## Density of states near the Fermi level, mean nearest-neighbour distance and density across crystals of two elements

We calculate the density of states near the Fermi level, mean nearest-neighbour distance and density of 10 crystals of two elements with PBE, using GPAW, and collect the results in the table below. Unlike the other columns, the mean atomic mass comes directly from the formula rather than from the calculations.

| crystal | structure | DOS within 0.2 eV of the Fermi level (states/eV per atom) | mean nearest-neighbour distance (Å) | mean atomic mass (u) | density (g/cm³) |
|---|---|---|---|---|---|
| ScBe5 | P6/mmm | 0.26 | 2.266 | 15.00 | 2.4 |
| Al2Ga | I4/mmm | 0.42 | 2.861 | 41.23 | 4.0 |
| Al3Ag | Cu3Au type | 0.34 | 2.885 | 47.20 | 4.6 |
| Mo2S3 | P2_1/m | 0.44 | 2.392 | 57.62 | 5.7 |
| Zn5Sn | R32 | 0.26 | 2.674 | 74.27 | 6.7 |
| YRh | CsCl type | 0.55 | 2.975 | 95.91 | 7.9 |
| InAg2 | Amm2 | 0.30 | 2.940 | 110.19 | 9.3 |
| LuAg | CsCl type | 0.56 | 3.090 | 141.42 | 10.3 |
| TiTa | WC type | 1.53 | 2.930 | 114.41 | 10.5 |
| TiIr | CsCl type | 1.72 | 2.701 | 120.04 | 13.1 |

The data show a broad trend in which the density of states near the Fermi level is higher where the density is higher. Zn5Sn departs from this trend: its density is higher than that of Al2Ga (6.7 g/cm³ against 4.0 g/cm³), yet its density of states near the Fermi level is lower (0.26 states/eV per atom against 0.42 states/eV per atom). Another exception involves InAg2 and Mo2S3. The density of InAg2 is higher, at 9.3 g/cm³ compared with 5.7 g/cm³, but its density of states near the Fermi level of 0.30 states/eV per atom is lower than the 0.44 states/eV per atom of Mo2S3. Although the density of LuAg (10.3 g/cm³) is close to that of TiTa (10.5 g/cm³), the two differ clearly in density of states near the Fermi level, with 0.56 states/eV per atom and 1.53 states/eV per atom.